Calculations with PBEsol in the unnamed code give the electron affinity and minimum direct gap of the 9 films that contain strontium listed below.

| crystal | crystal structure | film | electron affinity (eV) | minimum direct gap (eV) |
|---|---|---|---|---|
| BaSrBiCl(110) | P4/mmm | 13.2 Å | 3.002 | 0.292 |
| Sr2TaGaO6(100) | I4/m | 8.3 Å | 2.810 | 3.071 |
| SrCl2(110) | fluorite | 22.0 Å | 1.474 | 4.682 |
| SrS3(010) | Aea2 | 12.1 Å | 3.710 | 1.167 |
| SrZnO2(010) | Pnma | 8.3 Å | 2.654 | 1.584 |
| SrCaZn4P4(010) | C2/m | 8.0 Å | 2.818 | 1.278 |
| Ba2SrS3(100) | Immm | 11.0 Å | 2.119 | 1.671 |
| Ba6Sr5Pb4S15(100) | – | 11 Å, Pb at the surface | 3.720 | 1.110 |
| SrCuAs(11-20) | P6_3/mmc | 8.4 Å | 2.924 | 0.541 |

SrCl2(110) has the largest minimum direct gap in the table, 4.682 eV, and BaSrBiCl(110) has the smallest, at 0.292 eV. There is a tendency for the minimum direct gap to be smaller in crystals whose electron affinity is larger.

Compare SrS3(010) with SrCuAs(11-20): a larger electron affinity for SrS3(010) (3.710 eV against 2.924 eV) comes with a larger minimum direct gap (1.167 eV against 0.541 eV). With almost equal electron affinities (2.810 eV and 2.818 eV), Sr2TaGaO6(100) and SrCaZn4P4(010) still differ clearly in minimum direct gap, at 3.071 eV and 1.278 eV.